Calculated Poisson's ratio, lattice parameter a, transverse speed of sound and shear modulus for crystals of space group I-4 that contain selenium

For this report, 11 crystals of space group I-4 that contain selenium were studied. Their Poisson's ratio, lattice parameter a, transverse speed of sound and shear modulus, as calculated with PET-OMAD-S in UPET, are shown in the table.

| crystal | Poisson's ratio | a (Å) | transverse speed of sound (km/s) | shear modulus (GPa) |
|---|---|---|---|---|
| ZnAl2Se4 | 0.2332 | 5.52 | 2.47 | 26.7 |
| ZnGa2Se4 | 0.2291 | 5.51 | 2.26 | 26.9 |
| Li2AlGaSe4 | 0.3057 | 5.83 | 2.09 | 16.8 |
| AlInCu2Se4 | 0.3423 | 5.66 | 2.06 | 22.8 |
| HgAl2Se4 | 0.2682 | 5.73 | 1.91 | 19.5 |
| CaAl2Se4 | 0.2792 | 6.58 | 1.90 | 13.8 |
| ZnIn2Se4 | 0.2704 | 5.68 | 1.81 | 17.9 |
| GaAg2BSe4 | 0.3818 | 5.77 | 1.70 | 17.2 |
| In2CuAgSe4 | 0.3723 | 5.89 | 1.64 | 15.6 |
| HfZnCu2Se4 | 0.3906 | 5.62 | 1.58 | 16.0 |
| ZrSnSe4 | 0.3342 | 5.80 | 0.93 | 4.1 |

- As a rough trend, the lattice parameter a is smaller for crystals whose shear modulus is higher.
- HgAl2Se4 and HfZnCu2Se4 go against this tendency. HgAl2Se4 has the higher shear modulus of the two (19.5 GPa against 16.0 GPa), but its lattice parameter a (5.73 Å) is larger than that of HfZnCu2Se4 (5.62 Å).
- The lattice parameter a ranges from 5.51 Å for ZnGa2Se4 up to 6.58 Å for CaAl2Se4.
- The series ZnAl2Se4 5.52 Å, ZnGa2Se4 5.51 Å, ZnIn2Se4 5.68 Å changes only one element, which moves down a group of the periodic table. The lattice parameter a does not change in a single direction along it.